Each row holds one of 11 point defects in crystals that contain nitrogen. The columns give the density of states near the Fermi level and change in volume per atom, calculated with PBEsol in VASP.

| crystal | crystal structure | defect | DOS within 0.4 eV of the Fermi level (states/eV per atom) | change in volume (%) |
|---|---|---|---|---|
| Hf2TiCN2 | P3m1 | Cl-doped, cell of 24 atoms | 0.33 | 3.28 |
| TaNbN2 | P-3m1 | 16.7% O | 0.34 | 0.19 |
| Ta2NbN3 | P3 | 8.33% Sb | 0.14 | 2.19 |
| HfN | rock salt | 12.5% Sn | 0.31 | 4.61 |
| HfWN2 | Pmm2 | S-doped, cell of 32 atoms | 0.13 | 2.74 |
| WN | P6_3mc | Bi-doped, cell of 32 atoms | 0.42 | 3.53 |
| ZrHfCN | R3m | 25% O | 0.25 | 0.07 |
| AlGa3PN3 | P3m1 | Cd-doped, cell of 32 atoms | 0.07 | 1.53 |
| ZrHf4N5 | I4/mmm | 12.5% Sn | 0.31 | 2.22 |
| TaW2N3 | P-6m2 | 5.56% O | 0.37 | 0.88 |
| ZrTi2N3 | I4/mmm | Sn-doped, cell of 30 atoms | 0.38 | 2.28 |

These data show no clear dependence of the change in volume per atom on the density of states near the Fermi level.